Listed here are the mean nearest-neighbour distance and formation energy of 12 crystals that contain indium, as obtained from vdW-DF-C09 calculations run in SIESTA. Unlike the other columns, the mean atomic mass is taken from the formula, not from the calculations.

```
crystal       structure  mean nearest-neighbour distance (Å)  mean atomic mass (u)  formation energy (eV/atom)
GaIn4P5             I-4                                 2.48                    68                       -0.21
Al3In3Co2Ag2         Pm                                 2.52                    76                       -0.10
GaIn2As2P          Imm2                                 2.53                    80                       -0.20
AgInTe2           I-42d                                 2.79                   119                       -0.14
NbInP2Cl2          P2/m                                 2.55                    57                       -0.45
AlInO3               Cm                                 1.91                    38                       -2.35
ScInCu2O4          P2/m                                 1.91                    44                       -1.87
GaInAg7Au            Pm                                 2.85                   114                        0.00
GaIn4Sb5            I-4                                 2.76                   114                       -0.06
GaInSbAs             Cm                                 2.59                    95                       -0.13
AlGaIn2Se6        P-6m2                                 2.58                    80                       -0.51
GaIn3SbP3            Pm                                 2.52                    79                       -0.11
```

In most cases, the crystals with a higher mean atomic mass are also those with a larger mean nearest-neighbour distance. One exception is GaIn3SbP3. Its mean atomic mass is higher than that of NbInP2Cl2 (79 u against 57 u), and still its mean nearest-neighbour distance, at 2.52 Å, is smaller than that of NbInP2Cl2, at 2.55 Å.